A table of elastic constant C12, Debye temperature and estimated Vickers hardness for crystals that contain silicon

What follows is a table of 10 crystals that contain silicon with their elastic constant C12, Debye temperature and estimated Vickers hardness, each value calculated with LDA in SIESTA.

```
crystal	C12 (GPa)	elastic Debye temperature (K)	estimated Vickers hardness (GPa)
Si2GeSn (P-4m2)	26.23	379.8	7
SiSn (P6_3mc)	39.92	327.0	6
SiSn (P3m1)	41.24	316.0	6
SiSn (zinc blende)	44.93	326.3	6
Si6GeSn (R3m)	48.94	465.9	8
Si5Sn3 (P-43m)	49.58	368.0	7
Si5Sn (P3m1)	56.31	442.6	7
Si7Sn (I-42m)	57.00	503.4	8
Si7Ge (I-42m)	59.34	565.6	9
SiC (P6_3mc)	114.60	1163.6	29
```

The estimated Vickers hardness follows the elastic constant C12 fairly well, in the sense that crystals whose elastic constant C12 is higher mostly have a higher estimated Vickers hardness too. An example that does not follow the pattern is SiSn (zinc blende), whose elastic constant C12 of 44.93 GPa exceeds the 26.23 GPa of Si2GeSn, while the estimated Vickers hardness of SiSn (zinc blende) (6 GPa) is lower than that of Si2GeSn (7 GPa). The highest elastic constant C12 belongs to SiC and the lowest elastic constant C12 belongs to Si2GeSn, with values of 114.60 GPa and 26.23 GPa.